Logged here are 8 crystals of space group P6_222 that contain tin with their lattice parameters a, computed at the PBE level using VASP 6.6.1. The column of mean atomic mass comes from the chemical formula, not from the calculations.

| crystal | a (Å) | mean atomic mass (u) |
|---|---|---|
| CrMoSn4 | 5.507 | 103.8 |
| WSn2 | 5.248 | 140.4 |
| SnSe2 | 7.483 | 92.2 |
| SnO2 | 6.033 | 50.2 |
| TiMnSn4 | 5.638 | 96.3 |
| SnS2 | 7.056 | 60.9 |
| MoSn2 | 5.253 | 111.1 |
| HfSn2 | 5.546 | 138.6 |

Lattice parameter a runs from 5.248 Å for WSn2 up to 7.483 Å for SnSe2. Where the mean atomic mass is higher, the lattice parameter a is mostly smaller, though not in every case. SnSe2 goes against this: its mean atomic mass is higher than that of SnO2 (92.2 u against 50.2 u), yet its lattice parameter a is larger (7.483 Å against 6.033 Å). With just one element replaced by the next in its group, the lattice parameter a goes up step by step: SnO2 6.033 Å, SnS2 7.056 Å, SnSe2 7.483 Å.